We calculate the substitution energy and change in volume per atom of 9 zinc-doped crystals with SevenNet-0, running SevenNet 0.13.0, and collect the results in this table.

```json
[
  {"crystal": "NiSi2", "crystal structure": "fluorite", "defect": "Zn-doped, cell of 24 atoms", "substitution energy (eV)": 2.3, "change in volume (%)": 3.38},
  {"crystal": "AlAgO2", "crystal structure": "R-3m", "defect": "Zn-doped, cell of 28 atoms", "substitution energy (eV)": 4.9, "change in volume (%)": 1.56},
  {"crystal": "AlGa4In3P8", "crystal structure": "Pm", "defect": "Zn-doped, cell of 32 atoms", "substitution energy (eV)": 0.4, "change in volume (%)": 0.05},
  {"crystal": "Al2GaInAsP3", "crystal structure": "Cm", "defect": "Zn-doped, cell of 48 atoms", "substitution energy (eV)": 0.8, "change in volume (%)": 0.02},
  {"crystal": "Ti2AlGa", "crystal structure": "Pmmm", "defect": "Zn-doped, cell of 32 atoms", "substitution energy (eV)": 0.3, "change in volume (%)": -0.29},
  {"crystal": "Al2B3P5", "crystal structure": "R3m", "defect": "Zn-doped, cell of 30 atoms", "substitution energy (eV)": 0.5, "change in volume (%)": -0.40},
  {"crystal": "CdTe", "crystal structure": "wurtzite", "defect": "Zn-doped, cell of 36 atoms", "substitution energy (eV)": 0.0, "change in volume (%)": -1.12},
  {"crystal": "CdS", "crystal structure": "NiAs type", "defect": "Zn-doped, cell of 36 atoms", "substitution energy (eV)": 0.2, "change in volume (%)": -1.12},
  {"crystal": "InCu3O2", "crystal structure": "R-3m", "defect": "Zn-doped, cell of 24 atoms", "substitution energy (eV)": 0.1, "change in volume (%)": -2.34}
]
```

In most cases, a crystal whose substitution energy is higher also has a larger change in volume per atom. Zn-doped AlAgO2 breaks the pattern relative to Zn-doped NiSi2. Its substitution energy is higher (4.9 eV against 2.3 eV), while its change in volume per atom is smaller (1.56 % against 3.38 %).

Defect energies here refer to neutral defects, with atoms exchanged with the pure elements.